## A survey of density and mean nearest-neighbour distance in crystals of space group Pnma that contain oxygen

For 7 crystals of space group Pnma that contain oxygen we collect here the density and mean nearest-neighbour distance, obtained from calculations with rigid-ion Morse in LAMMPS 22 Jul 2025. The mean atomic mass column needs no calculation, since it is fixed by the formula of each crystal.

```
crystal  density (g/cm³)  mean nearest-neighbour distance (Å)  mean atomic mass (u)
Al2GeO5              4.0                                1.731                  25.8
Ba2GeO4              5.6                                1.977                  58.8
MgSiO3               3.8                                1.868                  20.1
Ba2SnO4              5.6                                2.106                  65.3
MgGeO3               5.1                                1.921                  29.0
MgSnO3               5.7                                2.041                  38.2
SrSnO3               6.3                                2.164                  50.9
```

The density is highest for SrSnO3 (6.3 g/cm³) and lowest for MgSiO3 (3.8 g/cm³). On the whole, the mean nearest-neighbour distance is larger in crystals whose density is higher, although not in every case. One exception is Al2GeO5: its density of 4.0 g/cm³ is higher than that of MgSiO3 (3.8 g/cm³), but its mean nearest-neighbour distance, 1.731 Å, is smaller than the 1.868 Å of MgSiO3.